I used VASP with PBEsol to calculate the maximum shift of a host atom and outward shift of the neighbours of 11 point defects in crystals that contain nitrogen. The table collects the results.

```
crystal,crystal structure,defect,max. shift of a host atom (Å),mean outward shift of neighbours (Å)
BN,–,"N-on-B antisite, sheet, cell of 32 atoms",0.087,0.0
ZrHfTiN3,P2/m,"Hf-on-Zr antisite, cell of 24 atoms",0.032,0.0
MgSnN2,R3m,"N vacancy (next to 1 Mg and 3 Sn), cell of 27 atoms",0.112,0.0
HfTaNb2N4,P3m1,"Ta-on-Nb antisite (site 1 of 2), cell of 32 atoms",0.013,0.0
TaNbCN,P3m1,"Ta-on-Nb antisite, cell of 36 atoms",0.071,0.0
Zr2HfN3,P-3m1,"N vacancy (next to 3 Hf and 3 Zr), cell of 23 atoms",0.038,0.0
ZrHf4N5,R-3m,"Hf vacancy (site 1 of 2), cell of 39 atoms",0.096,0.1
Sc3AlN4,R-3m,"Al vacancy, cell of 31 atoms",0.122,0.1
Y2Sc2InN5,R-3m,"N vacancy (next to 6 Sc), cell of 29 atoms",0.125,0.1
Y3Sc2InN6,Pm,"Y vacancy (site 3 of 3), cell of 23 atoms",0.151,0.1
YSc2InN4,I-4m2,"Sc vacancy (site 1 of 2), cell of 31 atoms",0.223,0.2
```

As a rule, the outward shift of the neighbours and the maximum shift of a host atom rise together in this table, though not in every case. One deviation concerns the Hf vacancy in ZrHf4N5 and the N vacancy in MgSnN2: with 0.1 Å against 0.0 Å, the Hf vacancy in ZrHf4N5 has the larger outward shift of the neighbours, yet its maximum shift of a host atom, 0.096 Å, is smaller than the 0.112 Å of the N vacancy in MgSnN2.